### Silver-doped crystals: change in volume per atom and distance to the site's neighbours

This entry collects 9 silver-doped crystals. For each one, the change in volume per atom and distance to the site's neighbours were calculated with PET-OMat-S, and the runs were done in UPET.

| crystal | crystal structure | defect | change in volume (%) | mean distance to neighbours (Å) |
|---|---|---|---|---|
| Sr2Sc2As2C | P-6m2 | Ag-doped, cell of 28 atoms | -3.4 | 2.86 |
| Ge | diamond | Ag-doped, cell of 32 atoms | 0.7 | 2.55 |
| MgCu2GeTe4 | I-42m | Ag-doped, cell of 40 atoms | 1.1 | 2.77 |
| Ru2B3 | P6_3/mmc | Ag-doped, cell of 40 atoms | 1.2 | 2.29 |
| ZnS | R3m | Ag-doped, cell of 32 atoms | 1.2 | 2.48 |
| Mg2SiO4 | spinel | Ag-doped, cell of 56 atoms | 1.5 | 2.25 |
| MgZnO2 | P3m1 | Ag-doped, cell of 36 atoms | 1.8 | 2.26 |
| RuO2 | P4_2/mnm | Ag-doped, cell of 24 atoms | 2.7 | 2.19 |
| Li2CuO2 | Immm | Ag-doped, cell of 25 atoms | 3.0 | 2.14 |

Looking down the table, you will see that a smaller change in volume per atom mostly comes with a larger distance to the site's neighbours, although not in every case. Ag-doped MgCu2GeTe4 runs against this trend. Its distance to the site's neighbours is larger than that of Ag-doped Ge (2.77 Å against 2.55 Å), yet its change in volume per atom is larger (1.1 % against 0.7 %). The change in volume per atom spans a range from -3.4 % for Ag-doped Sr2Sc2As2C up to 3.0 % for Ag-doped Li2CuO2, which mark the smallest and largest values in the set. If you separate out the 4 crystals that contain oxygen, their mean change in volume per atom comes to 2.2 %. The remaining crystals have a mean of 0.2 %.